Calculated band gaps of crystals of space group I-4

We compute the band gaps of 6 crystals of space group I-4 with r2SCAN0, using the unnamed plane-wave code, and collect the results in the table below. The geometries stem from an earlier relaxation at the PBEsol level. Unlike the other columns, the mean atomic mass is not a calculated result. It follows from the formula alone.

\begin{tabular}{lrr}
\hline
crystal & band gap (eV) & mean atomic mass (u) \\
\hline
In5As4P & 1.4 & 90 \\
Ga2CuAgSe4 & 2.2 & 78 \\
ScPO4 & 7.8 & 23 \\
GaPO4 & 7.9 & 27 \\
AlPO4 & 8.7 & 20 \\
BPO4 & 10.6 & 18 \\
\hline
\end{tabular}

A larger band gap mostly goes with a lower mean atomic mass in this set. GaPO4 and ScPO4 illustrate a departure: the band gap is 7.9 eV for GaPO4 and 7.8 eV for ScPO4, but the mean atomic mass of GaPO4 (27 u) is higher than that of ScPO4 (23 u). In the series BPO4 10.6 eV, AlPO4 8.7 eV, GaPO4 7.9 eV, one element moves down its group of the periodic table, and the band gap decreases with every step.